Distance to the site's neighbours and density of states near the Fermi level across point defects in crystals that contain tantalum

Here 20 point defects in crystals that contain tantalum appear with their distance to the site's neighbours and density of states near the Fermi level, each computed with PBE using VASP.

```
crystal      crystal structure                                              defect  mean distance to neighbours (Å)  DOS within 0.4 eV of the Fermi level (states/eV per atom)
TaNbAl6                 P4/mmm                          Hg-doped, cell of 32 atoms                           2.8846                                                       0.20
Ta2AsP                    Imm2     11.1% Si, −1% biaxial strain in the (001) plane                           2.5706                                                       0.22
TaAlB4                    Pmmm                          Pb-doped, cell of 24 atoms                           2.6053                                                       0.25
ZrTa2Nb3N6                Amm2                                             8.33% O                           2.2748                                                       0.25
TaNbAsP                     Cm  16.7% Zr, −0.75% biaxial strain in the (010) plane                           2.6329                                                       0.29
ZrTaC2                    R-3m                          Nb-doped, cell of 28 atoms                           2.2624                                                       0.29
Ti2Ta2NbC5                 R3m                                            16.7% Hf                           2.2579                                                       0.29
ZrTaB2                    R-3m                                            12.5% Cl                           2.5112                                                       0.32
Ti3Ta3Al2C4               P3m1                          Ga-doped, cell of 48 atoms                           2.9790                                                       0.32
TiTaAl6                   Cmmm                           V-doped, cell of 32 atoms                           2.7963                                                       0.34
HfTaPd2Si4                  Pm     12.5% Pt, −1% biaxial strain in the (100) plane                           2.6015                                                       0.38
TaB2                    P6/mmm  12.5% P, +0.75% biaxial strain in the (0001) plane                           1.9044                                                       0.39
TaNbN2                  Pmc2_1                                              25% Ti                           2.0660                                                       0.39
TaMoSe4                      –                                       25% Bi, sheet                           2.8493                                                       0.40
TaVC                      P3m1                           N-doped, cell of 27 atoms                           2.1122                                                       0.49
TiTaRe2                Heusler                          Nb-doped, cell of 32 atoms                           2.7494                                                       0.51
TaRuN                   P4/nmm                          As-doped, cell of 24 atoms                           2.7917                                                       0.59
TaNbC2                   P-6m2                          Sn-doped, cell of 36 atoms                           2.4570                                                       0.61
TaCo2Ru                 P4/mmm                                            12.5% Pd                           2.6620                                                       1.08
Ta                         bcc                                            6.25% Hf                           2.9268                                                       1.35
```

Hg-doped TaNbAl6 shows the lowest density of states near the Fermi level, 0.20 states/eV per atom, and Ta with 6.25% Hf the highest, 1.35 states/eV per atom. The distance to the site's neighbours and the density of states near the Fermi level show no clear relation in this table. Nearly equal distances to the site's neighbours, 2.6329 Å for TaNbAsP with 16.7% Zr and 2.6620 Å for TaCo2Ru with 12.5% Pd, come with densities of states near the Fermi level that differ clearly, 0.29 states/eV per atom and 1.08 states/eV per atom.